The elastic constant C13 and minimum optical phonon frequency of crystals that contain arsenic compared

In the table that follows, each of 16 crystals that contain arsenic is listed with its elastic constant C13 and minimum optical phonon frequency, as calculated in UPET 0.3.1 with PET-OMat-S.

```
crystal      structure  C13 (GPa)  min. optical phonon at Γ (cm⁻¹)
CoWAs           P4/nmm        156                            99.62
Ti2AlAs3         P-6m2         82                            85.24
Al2B2AsN3         P3m1         81                           104.55
Al3As2P          I-4m2         53                            90.00
MgPtAs2            R3m         50                            25.98
ZnGeAs2          I-42d         40                            70.38
MgSi2GeAs4         I-4         40                            61.13
Al7As3P4           R3m         38                            46.00
Al5Sb2As2P         R3m         33                            41.66
Ga2InBiAs2        P3m1         31                            28.55
Al2Ga3BiAs4        R3m         30                            29.08
Al5GaSb3As3       P3m1         28                            35.66
Al2Ga2SbAs3        R3m         28                            46.78
Ga6BSb4As3         R3m         26                            28.95
In5SbAs3P          R3m         26                            26.97
Ga2In2AsN3         R3m         25                            31.38
```

The minimum optical phonon frequency is highest for Al2B2AsN3, at 104.55 cm⁻¹, and lowest for MgPtAs2, at 25.98 cm⁻¹. As a rule, though not without exceptions, a higher minimum optical phonon frequency goes together with a higher elastic constant C13 in this table.

One exception is Al2Ga2SbAs3 compared with MgPtAs2. Its minimum optical phonon frequency of 46.78 cm⁻¹ exceeds the 25.98 cm⁻¹ of MgPtAs2, while its elastic constant C13 of 28 GPa is lower than the 50 GPa of MgPtAs2. The 6 crystals that contain gallium have a mean minimum optical phonon frequency of 33.40 cm⁻¹, while the others average 65.15 cm⁻¹.